**Mean nearest-neighbour distance and band gap for crystals of space group Cm that contain nitrogen: calculated values**

Here we have 10 crystals of space group Cm that contain nitrogen. Their mean nearest-neighbour distance and band gap were computed with PBEsol, using VASP 6.6.1. The mean atomic mass column is not a result of the calculations but follows from the formula.

| crystal | mean nearest-neighbour distance (Å) | mean atomic mass (u) | band gap (eV) |
|---|---|---|---|
| InB5As3N3 | 1.67 | 36.30 | 0.00 |
| YSc3B2N6 | 1.69 | 27.45 | 2.06 |
| Ga4InBN6 | 1.83 | 40.71 | 1.40 |
| CdGe2SnN4 | 1.93 | 54.05 | 0.21 |
| Al6SbN5 | 1.93 | 29.47 | 0.00 |
| Ba3SrSi4N8 | 1.99 | 45.25 | 2.85 |
| Y2AlGaN4 | 1.99 | 41.32 | 1.31 |
| Ga3InSbN3 | 2.02 | 60.97 | 0.00 |
| Ga4AsN3 | 2.02 | 49.48 | 0.00 |
| Zr2N2O | 2.12 | 45.29 | 1.62 |

For these crystals, the mean atomic mass does not follow the band gap in any consistent way.